# Films that contain silicon: mean nearest-neighbour distance and density of states near the Fermi level

Below are 16 films that contain silicon with their mean nearest-neighbour distance and density of states near the Fermi level. All values were calculated with r2SCAN using the unnamed code.

```json
[
  {"crystal": "NiSi2(110)", "crystal structure": "fluorite", "film": "15.2 Å", "mean nearest-neighbour distance (Å)": 2.295, "DOS within 0.2 eV of the Fermi level (states/eV per atom)": 0.24},
  {"crystal": "Pt2Si(10-10)", "crystal structure": "P-62m", "film": "11.2 Å", "mean nearest-neighbour distance (Å)": 2.402, "DOS within 0.2 eV of the Fermi level (states/eV per atom)": 0.25},
  {"crystal": "CoPtSi2(010)", "crystal structure": "Pmc2_1", "film": "17.7 Å", "mean nearest-neighbour distance (Å)": 2.278, "DOS within 0.2 eV of the Fermi level (states/eV per atom)": 0.26},
  {"crystal": "Al2Ni3Si(110)", "crystal structure": "–", "film": "12 Å, Si at the surface", "mean nearest-neighbour distance (Å)": 2.433, "DOS within 0.2 eV of the Fermi level (states/eV per atom)": 0.37},
  {"crystal": "Co2PtSi6(001)", "crystal structure": "Immm", "film": "11.5 Å", "mean nearest-neighbour distance (Å)": 2.289, "DOS within 0.2 eV of the Fermi level (states/eV per atom)": 0.41},
  {"crystal": "HfVSi4(010)", "crystal structure": "Amm2", "film": "8.9 Å", "mean nearest-neighbour distance (Å)": 2.472, "DOS within 0.2 eV of the Fermi level (states/eV per atom)": 0.46},
  {"crystal": "TiSi(100)", "crystal structure": "Pnma", "film": "13.1 Å", "mean nearest-neighbour distance (Å)": 2.457, "DOS within 0.2 eV of the Fermi level (states/eV per atom)": 0.47},
  {"crystal": "ThRhSi3(100)", "crystal structure": "I4mm", "film": "6.4 Å", "mean nearest-neighbour distance (Å)": 2.502, "DOS within 0.2 eV of the Fermi level (states/eV per atom)": 0.49},
  {"crystal": "NbSiAs(100)", "crystal structure": "P4/nmm", "film": "7.0 Å", "mean nearest-neighbour distance (Å)": 2.565, "DOS within 0.2 eV of the Fermi level (states/eV per atom)": 0.50},
  {"crystal": "YCu2Si2(100)", "crystal structure": "I4/mmm", "film": "5.9 Å", "mean nearest-neighbour distance (Å)": 2.462, "DOS within 0.2 eV of the Fermi level (states/eV per atom)": 0.51},
  {"crystal": "Nb3Si3GeAs2(100)", "crystal structure": "–", "film": "10 Å, Ge at the surface", "mean nearest-neighbour distance (Å)": 2.574, "DOS within 0.2 eV of the Fermi level (states/eV per atom)": 0.51},
  {"crystal": "BaSi2(11-20)", "crystal structure": "CdI2 type", "film": "6.1 Å", "mean nearest-neighbour distance (Å)": 2.767, "DOS within 0.2 eV of the Fermi level (states/eV per atom)": 0.52},
  {"crystal": "Ti2Si3Ge(100)", "crystal structure": "C2", "film": "6.4 Å", "mean nearest-neighbour distance (Å)": 2.537, "DOS within 0.2 eV of the Fermi level (states/eV per atom)": 0.58},
  {"crystal": "ThPd2Si2(100)", "crystal structure": "I4/mmm", "film": "4.2 Å", "mean nearest-neighbour distance (Å)": 2.540, "DOS within 0.2 eV of the Fermi level (states/eV per atom)": 0.60},
  {"crystal": "Hf2Si(100)", "crystal structure": "–", "film": "10 Å, Hf at the surface", "mean nearest-neighbour distance (Å)": 2.683, "DOS within 0.2 eV of the Fermi level (states/eV per atom)": 0.64},
  {"crystal": "Ti2SiGe(010)", "crystal structure": "C2/m", "film": "5.5 Å", "mean nearest-neighbour distance (Å)": 2.631, "DOS within 0.2 eV of the Fermi level (states/eV per atom)": 0.81}
]
```

- The tendency is clear but not strict: a higher density of states near the Fermi level usually means a larger mean nearest-neighbour distance.
- Ti2Si3Ge(100) goes against this: its density of states near the Fermi level is higher than that of Nb3Si3GeAs2(100) (0.58 states/eV per atom against 0.51 states/eV per atom), yet its mean nearest-neighbour distance is smaller (2.537 Å against 2.574 Å).
- Of all entries, BaSi2(11-20) has the largest mean nearest-neighbour distance, at 2.767 Å, and CoPtSi2(010) the smallest, at 2.278 Å.